## Crystals of space group P4_2/mnm and their band gap on the k-point mesh and maximum atomic spin moment

The table below covers 12 crystals of space group P4_2/mnm. The band gap on the k-point mesh and maximum atomic spin moment in it were calculated with r2SCAN, using VASP 6.6.1. Before these calculations, the crystal structures had already been relaxed with PBE+U. Gaps under 0.1 eV are given as zero. You get the mean atomic mass straight from the formula, so it isn't a calculated result.

| crystal | gap on the k-point mesh (eV) | mean atomic mass (u) | max. spin moment of an atom (μB) |
|---|---|---|---|
| V2BiO6 | 0.00 | 45.2 | 0.78 |
| Li2MnAgO3 | 0.00 | 32.1 | 3.49 |
| Rb2Zn4Fe2O7 | 0.00 | 43.7 | 3.52 |
| Mn2SeO6 | 0.11 | 31.6 | 3.76 |
| Ni2SO6 | 0.11 | 27.3 | 1.52 |
| Na2Zn4Ni2O7 | 0.58 | 35.8 | 1.65 |
| K2Zn2Co4O7 | 0.84 | 37.1 | 2.55 |
| Ta2FeO6 | 0.86 | 57.1 | 3.68 |
| Rb2Zn2Co4O7 | 0.92 | 43.3 | 2.56 |
| K2Zn2Ni4O7 | 1.21 | 37.0 | 1.63 |
| Cs6Co2O5 | 1.31 | 76.6 | 2.46 |
| Fe2MoO6 | 1.31 | 33.7 | 4.05 |

Among these crystals, Fe2MoO6 has the largest maximum atomic spin moment, 4.05 μB, while V2BiO6 has the smallest, 0.78 μB. Maximum atomic spin moment and band gap on the k-point mesh don't seem to be connected in any clear way for these crystals. So two crystals can match in maximum atomic spin moment and still differ in band gap on the k-point mesh: Na2Zn4Ni2O7 and K2Zn2Ni4O7 have 1.65 μB and 1.63 μB, but 0.58 eV and 1.21 eV. For the maximum atomic spin moment, the 3 crystals that contain iron give a mean of 3.75 μB, and all the others a mean of 2.27 μB.